# Computed electron affinity and ionisation energy of films with (11-20) faces

The electron affinity and ionisation energy shown here were obtained from SCAN calculations in VASP for 15 films with (11-20) faces. Before these calculations, all structures had been relaxed with PBEsol.

| crystal | crystal structure | film | electron affinity (eV) | ionisation energy (eV) |
|---|---|---|---|---|
| MgPbO3(11-20) | R3c | 10.8 Å | 6.180 | 7.28 |
| AlGaInSb3(11-20) | P3m1 | 6.6 Å | 4.720 | 4.83 |
| AlGaIn2N4(11-20) | R3m | 5.0 Å | 4.471 | 5.22 |
| Al2SbAs(11-20) | R3m | 8.4 Å | 4.243 | 5.29 |
| Mg2AsCl(11-20) | R3m | 8.7 Å | 4.220 | 5.48 |
| Ga2CuAgO4(11-20) | P-6m2 | 4.5 Å | 4.165 | 4.75 |
| GeTe(11-20) | R3m | 4.2 Å | 4.119 | 4.48 |
| Cd5Se2S3(11-20) | R3m | 6.3 Å | 3.999 | 6.01 |
| Al2GaInP4(11-20) | P3m1 | 3.9 Å | 3.756 | 6.07 |
| Zn2Cd3Se2S3(11-20) | R3m | 4.1 Å | 3.576 | 6.14 |
| CdTe(11-20) | wurtzite | 6.9 Å | 3.521 | 5.65 |
| GaAlN2(11-20) | P3m1 | 9.4 Å | 3.358 | 6.06 |
| LaYS3(11-20) | P3m1 | 9.0 Å | 2.502 | 5.07 |
| CsVBr3(11-20) | P6_3/mmc | 7.5 Å | 2.126 | 3.86 |
| BeO(11-20) | wurtzite | 5.4 Å | 1.107 | 7.71 |

MgPbO3(11-20) had the largest electron affinity of all the crystals, 6.180 eV, whereas the electron affinity of BeO(11-20) was the smallest, 1.107 eV. No clear relation between ionisation energy and electron affinity could be seen in this table.